For 10 crystals of space group Pnma, the minimum optical phonon frequency, density, mean nearest-neighbour distance and Young's modulus were calculated with PET-MAD-S 1.6, using UPET, and the results are collected in the following table.

| crystal | min. optical phonon at Γ (cm⁻¹) | density (g/cm³) | mean nearest-neighbour distance (Å) | Young's modulus (GPa) |
|---|---|---|---|---|
| HfTaSi | 90.15 | 12.312 | 2.64 | 247 |
| HfPtSi | 69.92 | 13.892 | 2.55 | 220 |
| TiPtSi | 70.81 | 10.137 | 2.47 | 217 |
| ZrPtSi | 72.60 | 10.623 | 2.58 | 210 |
| CuPSe | 46.04 | 4.960 | 2.22 | 83 |
| SrSi2 | 61.72 | 3.086 | 2.68 | 59 |
| ThPd | 38.12 | 11.635 | 2.98 | 52 |
| TlPbI3 | 12.19 | 6.306 | 3.26 | 18 |
| RbTlTe | 17.16 | 5.451 | 3.35 | 14 |
| CsAlH4 | 30.85 | 2.321 | 1.87 | 12 |

The Young's modulus is highest for HfTaSi, at 247 GPa, and lowest for CsAlH4, at 12 GPa. In general, a higher Young's modulus goes together with a higher minimum optical phonon frequency. An exception is HfPtSi. Its Young's modulus of 220 GPa exceeds the 210 GPa of ZrPtSi, but its minimum optical phonon frequency, 69.92 cm⁻¹, is lower than that of ZrPtSi, 72.60 cm⁻¹. The Young's modulus does not change in one direction along the series TiPtSi 217 GPa, ZrPtSi 210 GPa, HfPtSi 220 GPa, although only one element is replaced by the next one down its group.